Calculations with HSE06@PBE in GPAW 26.7.0 provided the minimum direct gaps of the 12 crystals of three elements collected in the following table. The calculations rest on crystal structures obtained beforehand by relaxation with PBE. Of the quantities listed, the mean atomic mass alone is taken from the formula and not from the calculations.

| crystal | structure | mean atomic mass (u) | minimum direct gap (eV) |
|---|---|---|---|
| CsAu2Br3 | Cmcm | 128 | 2.377 |
| Cs3Sb2I9 | P-3m1 | 127 | 2.041 |
| Ag3PO4 | C2/c | 52 | 2.231 |
| GeSnO3 | Amm2 | 48 | 3.588 |
| TaAlO4 | Cmmm | 45 | 3.743 |
| K8SeS3 | Pm-3m | 41 | 3.109 |
| Ge2SnO6 | C222 | 40 | 4.137 |
| SnSiO4 | P2 | 35 | 4.443 |
| Mg3CdO4 | Cm | 31 | 3.248 |
| CaZnF4 | P4/mmm | 30 | 6.540 |
| Si3GeO8 | C2/m | 24 | 5.542 |
| CaMgF4 | Cmmm | 23 | 8.874 |

Among the crystals in the table, CaMgF4 has the largest minimum direct gap, at 8.874 eV, and Cs3Sb2I9 has the smallest minimum direct gap, at 2.041 eV. The table shows a tendency for the mean atomic mass to decrease as the minimum direct gap increases, such that crystals with a larger minimum direct gap mostly have a lower mean atomic mass. One deviation concerns GeSnO3 and K8SeS3. The minimum direct gap is larger for GeSnO3, at 3.588 eV against 3.109 eV, but the mean atomic mass of GeSnO3, 48 u, is higher than that of K8SeS3, 41 u.